### Table of surface energy and mean nearest-neighbour distance for films that contain nickel

This table gives surface energy and mean nearest-neighbour distance for 10 films that contain nickel. Calculations done in CP2K at the PBE level.

```
crystal,crystal structure,film,surface energy (J/m²),mean nearest-neighbour distance (Å)
ZrNi(001),Cmcm,10.0 Å,1.9,2.59
NiW2(101),I4/mmm,8.9 Å,2.9,2.55
SrNi2Ge2(100),I4/mmm,4.2 Å,1.0,2.46
NiSi2(0001),CdI2 type,5.3 Å,1.7,2.45
AlNiCu(100),I4mm,5.8 Å,1.8,2.44
AlNiPtAs(100),Pmn2_1,3.7 Å,1.0,2.44
NiPtSi2(110),P4mm,6.9 Å,0.8,2.38
NiPdSi2(010),Pmn2_1,10.7 Å,1.6,2.35
CoNiSi2(100),P2_1,4.5 Å,1.3,2.29
NiS2(001),Pa-3,11.0 Å,0.2,2.18
```

The mean nearest-neighbour distance of ZrNi(001) is the largest here, 2.59 Å. That of NiS2(001) is the smallest, 2.18 Å. Most crystals here follow one pattern. The larger the mean nearest-neighbour distance, the higher the surface energy. A few break it. Not all pairs follow. For SrNi2Ge2(100), mean nearest-neighbour distance is 2.46 Å and surface energy is 1.0 J/m². For AlNiCu(100), mean nearest-neighbour distance is 2.44 Å and surface energy is 1.8 J/m². So the larger mean nearest-neighbour distance comes with the lower surface energy here.